### Table of net spin moment per atom, formation energy and mean nearest-neighbour distance for crystals that contain molybdenum

We calculated the net spin moment per atom, formation energy and mean nearest-neighbour distance of 8 crystals that contain molybdenum. The method was PBEsol, and the program was Quantum ESPRESSO.

```
crystal,structure,net moment per atom (μB),formation energy (eV/atom),mean nearest-neighbour distance (Å)
Ti2NbMoO8,C2/m,0.2,-2.6975,1.97
HfTiWMoO8,Pm,0.1,-2.5537,1.98
MoO2,P4_2/mnm,0.6,-1.9832,1.99
VMoN2,P3m1,0.0,-0.6924,2.09
NiMoSi,half-Heusler,0.5,0.0034,2.40
Co6WMo,P4/mmm,0.1,-0.0376,2.50
Sr2CdMoS6,I4/m,0.1,-1.0058,2.52
Co2IrMo,P4/mmm,0.2,-0.0957,2.58
```

As a rule, the formation energy is higher where the mean nearest-neighbour distance is larger. The rule does not always hold. Compare Sr2CdMoS6 and NiMoSi: mean nearest-neighbour distance 2.52 Å and 2.40 Å, formation energy -1.0058 eV/atom and 0.0034 eV/atom. Here the crystal with the larger mean nearest-neighbour distance has the lower formation energy, against the trend. The formation energy ranges from -2.6975 eV/atom for Ti2NbMoO8 to 0.0034 eV/atom for NiMoSi.